**Table of Poisson's ratio, longitudinal speed of sound and lattice parameter a, crystals of space group F-43m that contain scandium**

For 8 crystals of space group F-43m that contain scandium, Poisson's ratio, longitudinal speed of sound and lattice parameter a were computed. The method was SevenNet-0, and the program was SevenNet 0.13.0. The table shows the results.

\begin{tabular}{lrrr}
\hline
crystal & Poisson's ratio & longitudinal speed of sound (km/s) & a (Å) \\
\hline
Sc2ZnN2F2 & 0.387 & 6.117 & 9.183 \\
MgSc2N2F2 & 0.359 & 6.613 & 9.155 \\
MgSc4ZnN4F4 & 0.377 & 6.353 & 9.107 \\
MgSc4ZnO8 & 0.305 & 7.635 & 8.822 \\
NaMg4Sc & 0.329 & 5.476 & 8.488 \\
LaScAl4 & 0.359 & 5.281 & 7.893 \\
ScNbFe4 & 0.355 & 5.663 & 6.874 \\
LiScRhSb & 0.420 & 4.543 & 6.455 \\
\hline
\end{tabular}

Sc2ZnN2F2 has the largest lattice parameter a in the table, 9.183 Å. The smallest lattice parameter a belongs to LiScRhSb, with 6.455 Å. A higher longitudinal speed of sound mostly goes with a larger lattice parameter a. MgSc4ZnO8 does not follow this. Its longitudinal speed of sound is higher than that of Sc2ZnN2F2, 7.635 km/s against 6.117 km/s. Yet its lattice parameter a is smaller: 8.822 Å against 9.183 Å. Of the crystals in the table, 3 contain fluorine. Mean lattice parameter a of this group: 9.148 Å. Mean lattice parameter a of the others: 7.706 Å.